**Minimum optical phonon frequency, maximum zone-centre phonon frequency without LO shift and density across a set of crystals that contain aluminium**

The table below lists the minimum optical phonon frequency, maximum zone-centre phonon frequency without LO shift and density of 11 crystals that contain aluminium, all calculated with MACE-MPA-0 in MACE 0.3.16.

| crystal | min. optical phonon at Γ (cm⁻¹) | max. phonon at Γ, no LO shift (cm⁻¹) | density (g/cm³) |
|---|---|---|---|
| Hf4AlGa3 (Pmmm) | 23.06 | 280.8 | 10.72 |
| AlRh2 (I4/mmm) | 107.33 | 286.5 | 9.28 |
| Ta2NbAl6 (C222) | -65.81 | 336.9 | 6.82 |
| SrAl2PbO6 (P4/mmm) | -69.89 | 575.9 | 6.51 |
| La3Ti2AlO9 (P4/mmm) | 24.78 | 659.7 | 6.32 |
| La2YAlO6 (Fm-3m) | -251.87 | 785.2 | 6.16 |
| Al2GaCo2 (P3m1) | 144.76 | 331.5 | 5.84 |
| Al2In4Sb5N (P3m1) | -40.43 | 672.1 | 5.14 |
| LaY2Al3O9 (Cm) | -146.34 | 815.5 | 4.75 |
| Ti2AlGa3O9 (P-3m1) | -260.09 | 903.4 | 4.26 |
| Al2GaBN4 (Cm) | -135.13 | 879.9 | 4.05 |

Sorting the crystals by density reveals a general tendency for the maximum zone-centre phonon frequency without LO shift to be lower where the density is higher. The trend does not hold for every pair. For SrAl2PbO6 the density is 6.51 g/cm³, higher than the 5.84 g/cm³ of Al2GaCo2, but the maximum zone-centre phonon frequency without LO shift of SrAl2PbO6 is 575.9 cm⁻¹, which is higher than the 331.5 cm⁻¹ found for Al2GaCo2. Of the crystals listed, Hf4AlGa3 has the highest density (10.72 g/cm³), while the lowest density belongs to Al2GaBN4 (4.05 g/cm³). It is worth reading the phonon table with one convention in mind. Imaginary frequencies are listed as negative numbers, and a structure that has one is not stable in this form.